### Minimum direct gap, density and volume per atom of crystals that contain tellurium

For 11 crystals that contain tellurium, the table gives minimum direct gap, density and volume per atom as calculated with mBEEF in VASP 6.6.1.

```
crystal               minimum direct gap (eV)  density (g/cm³)  volume per atom (Å³)
Sn2PbTe3 (P-3m1)                         0.30             7.02                 32.62
CdTe (wurtzite)                          1.15             5.62                 35.47
Al2HgTe4 (P-42m)                         1.10             5.50                 33.01
Al2CuAgTe4 (I-4)                         1.61             5.32                 28.70
Be4Te3Se (P-4m2)                         2.52             4.92                 20.99
Mg2Cd3Te5 (I-4m2)                        1.85             4.90                 34.72
Al2CdTe4 (P-42m)                         1.96             4.81                 33.40
ZnAl2Te4 (P-42m)                         2.15             4.81                 31.08
Mg4TeSe3 (Pm-3m)                         1.90             4.40                 21.79
MgTe (P4_2/mnm)                          3.41             3.58                 35.22
Rb2Te (antifluorite)                     2.70             3.13                 52.82
```

Crystals with a larger minimum direct gap mostly have a lower density. Be4Te3Se and Mg4TeSe3 run against this: Be4Te3Se has the larger minimum direct gap (2.52 eV against 1.90 eV), yet its density is higher (4.92 g/cm³ against 4.40 g/cm³). At 7.02 g/cm³, the density of Sn2PbTe3 is the highest in the table. At 3.13 g/cm³, that of Rb2Te is the lowest.